**Crystals that contain titanium: elastic constant C33 and elastic constant C12**

For 18 crystals that contain titanium, we calculated the elastic constant C33 and elastic constant C12 with PET-OMAD-S in UPET 0.3.1, and the results are listed in the table.

```
crystal,C33 (GPa),C12 (GPa)
Ca2TiGeAs4 (I-4),30.19,56.9
Mg2ZrTiS6 (R3),113.43,58.9
Zr2Ti3Nb (P-6m2),162.56,92.8
Ti6Ga2B (P-62m),167.39,64.7
TiAlGa (I4_1md),188.29,71.9
Ti2TaAl5 (P4/mmm),192.34,89.8
Ti2Sn (P6_3/mmc),273.55,120.2
Ti3Ta3Cu2Ru4 (P-3m1),313.22,163.0
Ti2WMoSe2S2 (P3m1),318.78,99.0
TiTaN (P31m),376.59,139.5
ZrHfTiN3 (P3m1),381.58,134.9
TiVMoC2 (R3m),392.28,113.8
ZrHfTi2N4 (R3m),393.24,135.6
Ti4MoN5 (R-3m),400.60,160.4
Ti2WCN2 (P3m1),409.31,151.0
Ti2Mo2CN3 (R3m),414.29,183.3
Ti3VC2N2 (R-3m),459.71,147.8
TiTaNb2C4 (I-4m2),575.08,124.5
```

If we sort the table by elastic constant C12, Ti2Mo2CN3 comes out on top with 183.3 GPa and Ca2TiGeAs4 at the bottom with 56.9 GPa. As a rule, the crystals with a higher elastic constant C12 also have a higher elastic constant C33, though the rule is not strict. The tendency does not hold everywhere. Take Ti3Ta3Cu2Ru4 and TiTaNb2C4: Ti3Ta3Cu2Ru4 has the higher elastic constant C12, 163.0 GPa against 124.5 GPa, but its elastic constant C33 of 313.22 GPa is lower than the 575.08 GPa of TiTaNb2C4.